Comparing crystals that contain palladium by density of states near the Fermi level, maximum atomic spin moment and degree of spin polarisation near the Fermi level

For 6 crystals that contain palladium, we calculated the density of states near the Fermi level, maximum atomic spin moment and degree of spin polarisation near the Fermi level with SCAN, using VASP 6.6.1, and gathered the results in the table. The atomic positions and cell shapes come from an earlier relaxation with PBE.

<table>
<tr><th>crystal</th><th>DOS within 0.2 eV of the Fermi level (states/eV per atom)</th><th>max. spin moment of an atom (μB)</th><th>degree of spin polarisation (%)</th></tr>
<tr><td>ZrFePd (Imma)</td><td>0.85</td><td>2.816</td><td>34</td></tr>
<tr><td>CoNiPdPt (P4mm)</td><td>0.98</td><td>2.189</td><td>70</td></tr>
<tr><td>FePd (R-3m)</td><td>0.87</td><td>3.162</td><td>68</td></tr>
<tr><td>Ni3Pd (P-6m2)</td><td>1.49</td><td>0.873</td><td>79</td></tr>
<tr><td>Co2PdIrGe2 (P-6m2)</td><td>0.47</td><td>1.684</td><td>24</td></tr>
<tr><td>DyPdBi (half-Heusler)</td><td>2.56</td><td>4.743</td><td>93</td></tr>
</table>

Every crystal holds the same place whether the table is sorted by degree of spin polarisation near the Fermi level or by density of states near the Fermi level. Of all the crystals here, DyPdBi has the highest density of states near the Fermi level (2.56 states/eV per atom) and Co2PdIrGe2 the lowest (0.47 states/eV per atom).